Values of maximum gap near the Fermi level, maximum shift of a host atom and outward shift of the neighbours for a set of point defects in crystals that contain selenium

We look at 12 point defects in crystals that contain selenium in this table. The columns hold the maximum gap near the Fermi level, maximum shift of a host atom and outward shift of the neighbours. Every value was calculated with GPAW using LDA.

```
crystal	crystal structure	defect	max. gap near the Fermi level (eV)	max. shift of a host atom (Å)	mean outward shift of neighbours (Å)
Pt3Se5S	–	Pt vacancy (next to 2 S and 4 Se), sheet, cell of 26 atoms	0.3	2.141	-0.310
Bi3SbSe6	–	Bi-on-Se antisite (site 6 of 6), sheet, cell of 20 atoms	0.4	0.104	-0.037
GaCuSe2	I-42d	Cu vacancy, cell of 31 atoms	0.4	0.146	-0.141
As2Se3	–	Se-on-As antisite (6-fold site), sheet, cell of 30 atoms	0.5	0.076	0.011
ZnGa2Se2S2	Cmm2	Ga vacancy, cell of 27 atoms	0.6	0.825	-0.528
Al2SeS	P-6m2	Se vacancy, cell of 31 atoms	0.8	0.250	-0.239
HfSeS	–	Se vacancy, sheet, cell of 35 atoms	0.8	0.355	0.354
SiGe3Se4S4	P1	Ge vacancy (site 1 of 3), cell of 35 atoms	0.9	1.627	-0.550
GaCu2BSe4	I-4	Ga vacancy, cell of 31 atoms	1.0	0.166	-0.163
Zn2Cd2SeS3	Pmm2	Cd vacancy (next to 2 S and 2 Se), cell of 31 atoms	1.2	0.376	-0.260
SiGeSe2S2	C2	S-on-Se antisite, cell of 30 atoms	1.5	0.074	-0.042
Zn3CdSe3S	R3m	S vacancy, cell of 31 atoms	1.7	1.079	-0.222
```

Start with the extremes. The S vacancy in Zn3CdSe3S has the largest maximum gap near the Fermi level in the table, at 1.7 eV. The Pt vacancy in Pt3Se5S has the smallest, at 0.3 eV. In this table, knowing the outward shift of the neighbours of a crystal tells you little about its maximum gap near the Fermi level. The two are not clearly linked. In this table, 3 crystals contain zinc. Their mean maximum gap near the Fermi level is 1.2 eV. The remaining crystals average 0.7 eV.